Calculations with PBE in VASP give the formation energy and mean nearest-neighbour distance of 10 crystals of three elements. The table collects the results. Unlike the other columns, the mean atomic mass requires no calculation. The formula determines it.

```
crystal          formation energy (eV/atom)  mean atomic mass (u)  mean nearest-neighbour distance (Å)
SnCO4 (P4/nbm)                       -0.939                 32.45                                 1.56
SiGe5N8 (R-3m)                       -0.102                 35.95                                 1.93
MgGeN2 (Pna2_1)                      -0.588                 31.24                                 1.93
NbInO4 (Imm2)                        -2.197                 45.29                                 1.94
In2PbO4 (Cc)                         -1.309                 71.55                                 2.10
GaIn4N5 (R-3m)                        0.284                 59.90                                 2.30
Al2SbAs (Cm)                         -0.299                 62.66                                 2.54
Zr3HfSi4 (Pm)                        -0.912                 70.56                                 2.60
ZrTaSi2 (Pmm2)                       -0.361                 82.09                                 2.67
KLiBr2 (P4/mmm)                      -1.507                 51.46                                 3.27
```

In this table, the mean atomic mass and the formation energy show no clear relation. The mean formation energy is -1.482 eV/atom among the 3 crystals that contain oxygen. It is -0.498 eV/atom among all other entries. At the top of the range lies GaIn4N5, with a formation energy of 0.284 eV/atom. At the bottom lies NbInO4, with -2.197 eV/atom.